The table below lists the band gap and mean nearest-neighbour distance of 10 crystals that contain zinc, calculated with WC in SIESTA.

```
crystal,structure,band gap (eV),mean nearest-neighbour distance (Å)
ZnSnN2,Pna2_1,0.22,2.05
Zn2Au,antifluorite,0.00,2.61
Mg2ZnCd5O8,Pm,0.23,2.06
ZnSe,NiAs type,0.00,2.66
Mg2ZnPd,Heusler,0.00,2.76
ZnSiO3,R-3,4.05,1.82
HfZnO3,R-3,4.05,2.03
Li4ZnIn2Co,R3m,0.00,2.65
ZrZnCu2,Heusler,0.00,2.64
ZnSiN2,Pna2_1,3.59,1.82
```

Crystals with a larger mean nearest-neighbour distance mostly had a smaller band gap, though not in every case. HfZnO3 and ZnSiN2 went against the tendency. The mean nearest-neighbour distance was larger for HfZnO3 (2.03 Å) than for ZnSiN2 (1.82 Å), while the band gap of HfZnO3 (4.05 eV) was larger than that of ZnSiN2 (3.59 eV). ZnSnN2 and HfZnO3 had nearly the same mean nearest-neighbour distance (2.05 Å and 2.03 Å) but clearly different band gaps (0.22 eV and 4.05 eV).